Data on electron affinity, band gap and ionisation energy for sheets that contain chlorine

We report the calculated electron affinity, band gap and ionisation energy of 13 sheets that contain chlorine. All values come from PBE0@PBE runs in GPAW 26.7.0. All structures had been relaxed with PBE+D3(BJ) prior to these calculations.

```
crystal             form  electron affinity (eV)  band gap (eV)  ionisation energy (eV)
LiBiCl4         2 layers                     4.0           4.53                    8.49
MgCdCl4         2 layers                     3.0           6.33                    9.31
AlCl3           3 layers                     1.7           7.48                    9.18
CdCl2           5 layers                     3.7           5.62                    9.30
MgZnCl4         2 layers                     2.6           6.79                    9.35
HfNCl           2 layers                     3.2           4.03                    7.20
CdBiClO2    single layer                     3.2           5.02                    8.18
LiBiBr2Cl2  single layer                     3.1           4.60                    7.66
AlGaCl6     single layer                     3.2           6.11                    9.28
MgCl2           2 layers                     1.5           8.04                    9.57
GaTeCl          3 layers                     3.7           3.63                    7.32
NbS2Cl2         2 layers                     3.1           3.13                    6.27
ZnCdCl4         2 layers                     3.2           6.03                    9.21
```

LiBiCl4 has the largest electron affinity in the table at 4.0 eV, while MgCl2 has the smallest at 1.5 eV. In most cases, the band gap is smaller where the electron affinity is larger. Compared with NbS2Cl2, CdCl2 has a larger electron affinity, 3.7 eV against 3.1 eV, and nevertheless a larger band gap, 5.62 eV against 3.13 eV.